**Outward shift of the neighbours, defect formation energy, maximum atomic spin moment and maximum shift of a host atom of point defects in crystals that contain manganese**

We ran PBE calculations in VASP 6.6.1 for 9 point defects in crystals that contain manganese. The table shows the resulting outward shift of the neighbours, defect formation energy, maximum atomic spin moment and maximum shift of a host atom.

| crystal | crystal structure | defect | mean outward shift of neighbours (Å) | defect formation energy (eV) | max. spin moment of an atom (μB) | max. shift of a host atom (Å) |
|---|---|---|---|---|---|---|
| Li2V3MnO8 | R3m | Li vacancy (6-fold site), cell of 27 atoms | 0.07 | 3.2 | 4.10 | 0.186 |
| NbMn2Al | Heusler | Nb vacancy, cell of 31 atoms | -0.10 | 2.9 | 2.03 | 0.102 |
| Sc2MnSe4 | spinel | Mn vacancy, cell of 27 atoms | 0.01 | 1.8 | 4.09 | 0.104 |
| MnSnO3 | R-3 | Sn vacancy, cell of 39 atoms | 0.25 | 1.5 | 4.43 | 0.400 |
| Mn2CoCuSb2 | R3m | Co vacancy, cell of 23 atoms | -0.04 | 0.9 | 3.92 | 0.138 |
| MnZn3 | P4/mmm | Mn vacancy, cell of 31 atoms | -0.03 | 0.5 | 3.13 | 0.056 |
| MnPdAs | P-62m | Pd-on-As antisite (next to 6 Mn and 3 Pd), cell of 27 atoms | -0.01 | 0.4 | 3.94 | 0.866 |
| MnHg | CsCl type | Mn-on-Hg antisite, cell of 32 atoms | -0.08 | 0.0 | 3.84 | 0.141 |
| MnCoF4 | Cmm2 | Mn-on-Co antisite, cell of 24 atoms | 0.05 | -1.9 | 4.55 | 0.048 |

In maximum atomic spin moment, the Nb vacancy in NbMn2Al sits at the bottom with 2.03 μB. The Mn-on-Co antisite in MnCoF4 sits at the top with 4.55 μB. The outward shift of the neighbours and the maximum atomic spin moment mostly go together: a larger outward shift of the neighbours usually means a larger maximum atomic spin moment. The Li vacancy in Li2V3MnO8 and the Mn-on-Co antisite in MnCoF4 break the trend. With 0.07 Å, the outward shift of the neighbours of the Li vacancy in Li2V3MnO8 is larger than the 0.05 Å of the Mn-on-Co antisite in MnCoF4. The maximum atomic spin moment of the Li vacancy in Li2V3MnO8 is smaller, though: 4.10 μB against 4.55 μB. Defect energies are for neutral defects, with atoms exchanged with the pure elements.